## Computed minimum optical phonon frequency, density and formation energy for crystals of three elements

Using PET-OMAD-S in UPET, we calculated the minimum optical phonon frequency, density and formation energy of 13 crystals of three elements, and the results are collected in the table below.

```json
[
  {"crystal": "MgSiAs2", "structure": "Pna2_1", "min. optical phonon at Γ (cm⁻¹)": 53.50, "density (g/cm³)": 3.6, "formation energy (eV/atom)": -0.285},
  {"crystal": "Sn3Te2Se", "structure": "I4/mmm", "min. optical phonon at Γ (cm⁻¹)": -52.65, "density (g/cm³)": 6.5, "formation energy (eV/atom)": -0.329},
  {"crystal": "WMo2N3", "structure": "P-3m1", "min. optical phonon at Γ (cm⁻¹)": 80.90, "density (g/cm³)": 11.7, "formation energy (eV/atom)": -0.550},
  {"crystal": "Cd3HgS4", "structure": "P3m1", "min. optical phonon at Γ (cm⁻¹)": 24.41, "density (g/cm³)": 5.6, "formation energy (eV/atom)": -0.523},
  {"crystal": "ZnPbTe2", "structure": "P-4m2", "min. optical phonon at Γ (cm⁻¹)": 26.74, "density (g/cm³)": 6.1, "formation energy (eV/atom)": -0.184},
  {"crystal": "Zn2PdPt", "structure": "Cmcm", "min. optical phonon at Γ (cm⁻¹)": 71.97, "density (g/cm³)": 13.0, "formation energy (eV/atom)": -0.585},
  {"crystal": "Lu2Al3In3", "structure": "Pmm2", "min. optical phonon at Γ (cm⁻¹)": 66.51, "density (g/cm³)": 7.8, "formation energy (eV/atom)": -0.340},
  {"crystal": "Li2PdBr4", "structure": "P4/mmm", "min. optical phonon at Γ (cm⁻¹)": -118.53, "density (g/cm³)": 4.2, "formation energy (eV/atom)": -1.016},
  {"crystal": "Sc3GaSi", "structure": "Pm-3m", "min. optical phonon at Γ (cm⁻¹)": 19.54, "density (g/cm³)": 3.3, "formation energy (eV/atom)": -0.194},
  {"crystal": "Mg2AgAu", "structure": "Heusler", "min. optical phonon at Γ (cm⁻¹)": 76.20, "density (g/cm³)": 8.4, "formation energy (eV/atom)": -0.435},
  {"crystal": "Si2PbN4", "structure": "Cc", "min. optical phonon at Γ (cm⁻¹)": 68.87, "density (g/cm³)": 6.4, "formation energy (eV/atom)": -0.266},
  {"crystal": "GaIn6Sb7", "structure": "R3m", "min. optical phonon at Γ (cm⁻¹)": 20.96, "density (g/cm³)": 5.7, "formation energy (eV/atom)": -0.073},
  {"crystal": "ZrTi7Si8", "structure": "Pmmm", "min. optical phonon at Γ (cm⁻¹)": 46.24, "density (g/cm³)": 4.6, "formation energy (eV/atom)": -0.613}
]
```

For minimum optical phonon frequency, WMo2N3 sits at the upper end of the table with 80.90 cm⁻¹ and Li2PdBr4 at the lower end with -118.53 cm⁻¹. The minimum optical phonon frequency and the density move together for most of these crystals, a higher minimum optical phonon frequency generally coming with a higher density. One pair that breaks the pattern is MgSiAs2 and Sn3Te2Se. Although MgSiAs2 has a higher minimum optical phonon frequency (53.50 cm⁻¹, compared with -52.65 cm⁻¹ for Sn3Te2Se), its density is lower (3.6 g/cm³, compared with 6.5 g/cm³).

A negative entry among the phonon frequencies below should be read as an imaginary frequency. Its presence means that this form of the structure is not stable.